# The calculated densities of states near the Fermi level of a set of crystals of space group P6_3/mmc that contain carbon

Using PBE in GPAW, we calculated the densities of states near the Fermi level of 10 crystals of space group P6_3/mmc that contain carbon, and the results are collected in the table below. The structures used here come from an earlier relaxation with PBEsol, a different method from the one used for the values. Mean atomic masses come straight from the formulae rather than from the calculations.

```
crystal  DOS within 0.2 eV of the Fermi level (states/eV per atom)  mean atomic mass (u)
Zr3C2                                                        0.217                  59.5
Ti2InC                                                       0.308                  55.6
Nb2AsC                                                       0.364                  68.2
Hf2SnC                                                       0.371                 121.9
Nb2GaC                                                       0.424                  66.9
Nb2SnC                                                       0.440                  79.1
Nb2InC                                                       0.440                  78.2
Ti2SnC                                                       0.453                  56.6
HfNb2C                                                       0.993                  94.1
TiNb2C                                                       1.121                  61.4
```

Of all the crystals here, TiNb2C has the highest density of states near the Fermi level, at 1.121 states/eV per atom, and Zr3C2 the lowest density of states near the Fermi level, at 0.217 states/eV per atom. In this table, the density of states near the Fermi level does not rise or fall in any consistent way with the mean atomic mass. Averaged over the 6 crystals that contain niobium, the density of states near the Fermi level is 0.630 states/eV per atom. For the others, it is 0.337 states/eV per atom.